## Table of band gap, lattice parameter a and effective hole mass for crystals with the rock-salt structure

The table below gives the band gap, lattice parameter a and effective hole mass of 7 crystals with the rock-salt structure, calculated with MS2 in GPAW 26.7.0.

\begin{tabular}{lrrr}
\hline
crystal & band gap (eV) & a (Å) & hole mass (mₑ) \\
\hline
MgS & 3.42 & 5.1880 & 0.5 \\
NaCl & 5.96 & 5.5854 & 1.3 \\
CaSe & 2.53 & 5.9374 & 0.4 \\
NaBr & 5.00 & 5.9395 & 1.1 \\
SrSe & 2.62 & 6.2652 & 0.5 \\
PbTe & 0.65 & 6.4344 & 0.1 \\
NaI & 4.49 & 6.4527 & 0.8 \\
\hline
\end{tabular}

At 5.96 eV, the band gap of NaCl is the largest in the table. That of PbTe, at 0.65 eV, is the smallest. The band gap and the effective hole mass tend to rise together: crystals with a larger band gap mostly show a larger effective hole mass. The mean band gap is 5.15 eV for the 3 crystals that contain sodium, against 2.31 eV for the rest.